Crystals that contain arsenic compared by estimated Vickers hardness and band gap

For 13 crystals that contain arsenic, the estimated Vickers hardness and band gap were calculated with PBE, using CP2K. The results are collected in the table that follows.

\begin{tabular}{lrrr}
\hline
crystal & structure & estimated Vickers hardness (GPa) & band gap (eV) \\
\hline
AlB2As3 & I-4m2 & 11.4 & 0.72 \\
Al2AsN & P3m1 & 6.5 & 0.00 \\
Al6SbAs3P2 & P31m & 6.0 & 1.64 \\
AlAs & wurtzite & 5.9 & 1.68 \\
Al4SbAs2P & I-42m & 5.9 & 1.25 \\
Ga3In2As2P3 & Cm & 5.7 & 0.37 \\
GaIn2AsP2 & Imm2 & 5.1 & 0.25 \\
Al3In2SbAs4 & Cm & 4.8 & 0.48 \\
GaIn2As2P & Imm2 & 4.3 & 0.00 \\
In2AsP & R3m & 4.1 & 0.00 \\
In3AsN2 & I-4m2 & 4.1 & 0.00 \\
GaInAsN & P3m1 & 3.2 & 0.00 \\
In3Sb2As & I-4m2 & 3.1 & 0.00 \\
\hline
\end{tabular}

Among these crystals, AlB2As3 has the highest estimated Vickers hardness, at 11.4 GPa, and In3Sb2As the lowest, at 3.1 GPa. As a rule, though not without exceptions, the band gap rises with the estimated Vickers hardness. The trend fails for Al2AsN against Al3In2SbAs4: Al2AsN leads in estimated Vickers hardness (6.5 GPa against 4.8 GPa), but its band gap is smaller (0.00 eV against 0.48 eV). Averaged over the 8 crystals that contain indium, the estimated Vickers hardness is 4.3 GPa. For the remainder, the average is 7.1 GPa.